Computed mean nearest-neighbour distance, minimum direct gap and electron affinity for films with (100) faces

For 12 films with (100) faces, the table gives the mean nearest-neighbour distance, minimum direct gap and electron affinity as calculated with PBEsol in GPAW 26.7.0.

```
crystal          crystal structure                    film  mean nearest-neighbour distance (Å)  minimum direct gap (eV)  electron affinity (eV)
Cs3I2Br(100)                  Cmmm                  12.6 Å                               3.7518                    3.379                   1.448
Bi2SO2(100)                 I4/mmm                   7.6 Å                               2.2794                    1.743                   3.373
NaZnAs(100)                 P4/nmm                  10.3 Å                               2.6631                    0.182                   3.522
ZnCd2SeS2(100)               I-4m2                   4.1 Å                               2.3691                    1.946                   3.694
GaIn2As3(100)                I-4m2                   6.3 Å                               2.5547                    0.733                   4.676
CsAuBr3(100)                I4/mmm                   7.6 Å                               2.7113                    1.497                   5.017
Al2GaAs3(100)                I-4m2                   6.0 Å                               2.4519                    0.612                   5.055
Al5As3P2(100)                 Imm2                   5.9 Å                               2.3840                    0.480                   5.198
Zn2CdO3(100)                Cmc2_1                  10.1 Å                               1.9574                    0.920                   5.459
AlIn2Cu3O6(100)                  –  14 Å, O at the surface                               1.8783                    0.190                   5.550
GeO2(100)                 P4_2/mnm                   8.8 Å                               1.8630                    2.130                   6.314
SnO2(100)                     I4/m                   5.3 Å                               2.0268                    0.572                   6.655
```

Among these crystals, Cs3I2Br(100) has the largest mean nearest-neighbour distance, at 3.7518 Å, and GeO2(100) the smallest mean nearest-neighbour distance, at 1.8630 Å. Where the electron affinity is larger, the mean nearest-neighbour distance is mostly smaller. Against this tendency, CsAuBr3(100) has a larger electron affinity than Bi2SO2(100) (5.017 eV and 3.373 eV) and still a larger mean nearest-neighbour distance (2.7113 Å and 2.2794 Å).